**Point defects in crystals that contain carbon: density of states near the Fermi level and change in volume per atom**

Below are density of states near the Fermi level and change in volume per atom of 7 point defects in crystals that contain carbon, all computed with HSE06 in the unnamed code.

```
crystal    crystal structure                      defect  DOS within 0.4 eV of the Fermi level (states/eV per atom)  change in volume (%)
Nb2C               CdI2 type   O-doped, cell of 27 atoms                                                        0.3                  -0.2
Ta2Nb4C3                  Cm   W-doped, cell of 27 atoms                                                        0.2                  -0.8
V2GaC               P6_3/mmc  Si-doped, cell of 32 atoms                                                        0.4                  -0.8
Zr2Al4C5                R-3m   B-doped, cell of 33 atoms                                                        0.2                   1.4
Si3Ge3SnC               Pmm2                    16.7% Al                                                        0.1                   0.7
Ta2GaC              P6_3/mmc  Ge-doped, cell of 32 atoms                                                        0.3                  -0.1
TaSi4C5                 P3m1  Ga-doped, cell of 40 atoms                                                        0.0                  -0.9
```

Density of states near the Fermi level ranges from 0.0 states/eV per atom for Ga-doped TaSi4C5 to 0.4 states/eV per atom for Si-doped V2GaC. No clear link between change in volume per atom and density of states near the Fermi level appears here.